**Table of work function, density of states near the Fermi level and energy above the bulk for sheets that contain bromine**

In this experiment the work function, density of states near the Fermi level and energy above the bulk of 11 sheets that contain bromine were computed with PBE+D3(BJ), and VASP was used for all runs. The table collects the results.

| crystal | form | work function (eV) | DOS within 0.2 eV of the Fermi level (states/eV per atom) | energy above the bulk (J/m²) |
|---|---|---|---|---|
| ZrHfAs2Br2 | single layer | 4.9 | 0.2 | 0.45 |
| ZrPbPBr | 2 layers | 4.2 | 0.4 | 0.43 |
| Sb4As3Br3 | 2 layers | 4.9 | 0.1 | 0.38 |
| TiPBr | 2 layers | 5.5 | 0.2 | 0.35 |
| Ta3Br8 | 2 layers | 4.1 | 0.5 | 0.35 |
| TiBrO | single layer | 4.8 | 0.5 | 0.33 |
| CuBr2 | 3 layers | 6.0 | 0.7 | 0.31 |
| VBrO | single layer | 4.9 | 0.8 | 0.28 |
| LaBr2 | 3 layers | 4.0 | 1.5 | 0.26 |
| YCBr | 2 layers | 4.5 | 0.3 | 0.26 |
| TiBr3 | single layer | 5.0 | 0.8 | 0.25 |

- Crystals with a higher energy above the bulk tend to have a lower density of states near the Fermi level.
- Compare ZrPbPBr with TiPBr: although ZrPbPBr has the higher energy above the bulk, 0.43 J/m² as opposed to 0.35 J/m², its density of states near the Fermi level (0.4 states/eV per atom) is higher than that of TiPBr (0.2 states/eV per atom).
- No crystal here exceeds LaBr2 in density of states near the Fermi level, which reaches 1.5 states/eV per atom, and none falls below Sb4As3Br3, which comes to 0.1 states/eV per atom.